Using MS2 in VASP 6.6.1, we calculated the mean nearest-neighbour distance and formation energy of 6 crystals of the Cu3Au type, and the results are listed below.

| crystal | mean nearest-neighbour distance (Å) | formation energy (eV/atom) |
|---|---|---|
| Ag3Au | 2.87 | -0.0492 |
| Mg3Sn | 3.15 | -0.1630 |
| Nb3Sn | 2.98 | -0.1922 |
| Ti3Sn | 2.92 | -0.3375 |
| Pt3Sn | 2.82 | -0.4533 |
| Pd3Sn | 2.81 | -0.5887 |

- At the top end of the mean nearest-neighbour distance range sits Mg3Sn with 3.15 Å, and at the bottom end sits Pd3Sn with 2.81 Å.
- On the whole, mean nearest-neighbour distance and formation energy go together here: where the mean nearest-neighbour distance is larger, the formation energy is usually higher too.
- Counterexample: Nb3Sn, mean nearest-neighbour distance 2.98 Å, formation energy -0.1922 eV/atom, against Ag3Au, mean nearest-neighbour distance 2.87 Å, formation energy -0.0492 eV/atom. The mean nearest-neighbour distance is larger for Nb3Sn, the formation energy lower.